Overview of minimum direct gap and effective electron mass in crystals that contain mercury

We ran PBE calculations in VASP 6.6.1 for 13 crystals that contain mercury, and the table shows the resulting minimum direct gap and effective electron mass. We started from structures that had been relaxed with PBEsol. The mean atomic mass column needs no calculation of its own, since the formula fixes it.

| crystal | mean atomic mass (u) | minimum direct gap (eV) | electron mass (mₑ) |
|---|---|---|---|
| ZnCdHgTe3 (Imm2) | 126.86 | 0.32 | 0.032 |
| Zn2HgS3 (P3m1) | 71.25 | 0.44 | 0.107 |
| ZnCd3HgTe5 (Cm) | 124.12 | 0.48 | 0.045 |
| Zn2CdHgTe4 (Cm) | 119.27 | 0.50 | 0.046 |
| HgPb2S3 (P3m1) | 118.53 | 0.50 | 0.135 |
| CdHgSn2Te4 (Cm) | 132.60 | 0.64 | 0.200 |
| Mg2HgS3 (P3m1) | 57.56 | 0.74 | 0.159 |
| Zn3HgTe4 (P6_3mc) | 113.39 | 0.75 | 0.062 |
| Zn2CdHgS4 (P3m1) | 71.50 | 0.80 | 0.117 |
| HgPbSeS (P3m1) | 129.71 | 0.80 | 0.218 |
| Mg2CdHgTe4 (Cm) | 109.00 | 1.05 | 0.107 |
| Li2HgGeO4 (C222_1) | 43.89 | 1.62 | 0.394 |
| Li4Hg2SiGeO8 (Pm) | 41.10 | 1.98 | 0.348 |

On the whole, minimum direct gap and effective electron mass rise together here: a larger minimum direct gap usually comes with a larger effective electron mass. One exception is Mg2CdHgTe4. Its minimum direct gap is larger than that of CdHgSn2Te4 (1.05 eV against 0.64 eV), yet its effective electron mass is smaller (0.107 mₑ against 0.200 mₑ).